# Results for point defects in crystals that contain oxygen: maximum gap near the Fermi level, change in volume per atom and distance to the site's neighbours

Listed below are 8 point defects in crystals that contain oxygen with their maximum gap near the Fermi level, change in volume per atom and distance to the site's neighbours. All values were calculated with PBEsol in VASP.

```
crystal,crystal structure,defect,max. gap near the Fermi level (eV),change in volume (%),mean distance to neighbours (Å)
MgTa2O6,P4_2/mnm,"Ir-doped, cell of 36 atoms",1.6,-0.6,1.9755
Ba3ZrTi2O9,Cmm2,"F-doped, cell of 30 atoms",2.3,0.2,2.1758
Al2GaInO6,Cm,"N-doped, cell of 30 atoms",2.1,0.5,2.0407
YH3O3,P6_3,"Ca-doped, cell of 28 atoms",4.1,0.6,2.4964
Hg6Si2O7,C2/m,"Ge-doped, cell of 30 atoms",1.4,1.4,1.7565
Zr3HfO8,Pmm2,"F-doped, cell of 24 atoms",3.3,1.8,2.2128
ZnO,P4_2/mnm,"In-doped, cell of 32 atoms",0.5,2.5,2.0903
CO2,P4_12_12,25% Sb,2.8,31.0,2.0426
```

Where the maximum gap near the Fermi level is larger, the distance to the site's neighbours is mostly larger too. This does not hold for Ir-doped MgTa2O6 and In-doped ZnO. The maximum gap near the Fermi level of Ir-doped MgTa2O6 is larger (1.6 eV against 0.5 eV), but its distance to the site's neighbours is smaller, at 1.9755 Å against 2.0903 Å. Of all crystals listed, Ca-doped YH3O3 has the largest distance to the site's neighbours, at 2.4964 Å, and Ge-doped Hg6Si2O7 the smallest, at 1.7565 Å.